### Crystals that contain manganese: degree of spin polarisation near the Fermi level and maximum atomic spin moment

Here we compare 6 crystals that contain manganese. We calculate their degree of spin polarisation near the Fermi level and maximum atomic spin moment with LDA, using FLEUR MaX-R8.1. The structures come from an earlier relaxation with PBE. Unlike the other columns, the mean atomic mass is not a calculated result but follows from the formula.

| crystal | mean atomic mass (u) | degree of spin polarisation (%) | max. spin moment of an atom (μB) |
|---|---|---|---|
| TaMn (Cmmm) | 118 | 26.7 | 0.4 |
| NbMn (Cmmm) | 74 | 31.5 | 0.5 |
| Mn3CrTe4 (C2/m) | 91 | 60.1 | 3.9 |
| MnCd3O4 (Pm-3m) | 57 | 84.7 | 4.4 |
| MnW (Cmmm) | 119 | 39.7 | 1.3 |
| Mn3NiTe4 (C2/m) | 92 | 33.5 | 3.7 |

MnCd3O4 has the highest degree of spin polarisation near the Fermi level in the table, 84.7 %, and TaMn has the lowest degree of spin polarisation near the Fermi level, 26.7 %. Crystals with a higher degree of spin polarisation near the Fermi level mostly have a larger maximum atomic spin moment as well. Compare MnW and Mn3NiTe4. The degree of spin polarisation near the Fermi level of MnW is higher, 39.7 % against 33.5 %, but its maximum atomic spin moment is smaller: 1.3 μB against 3.7 μB.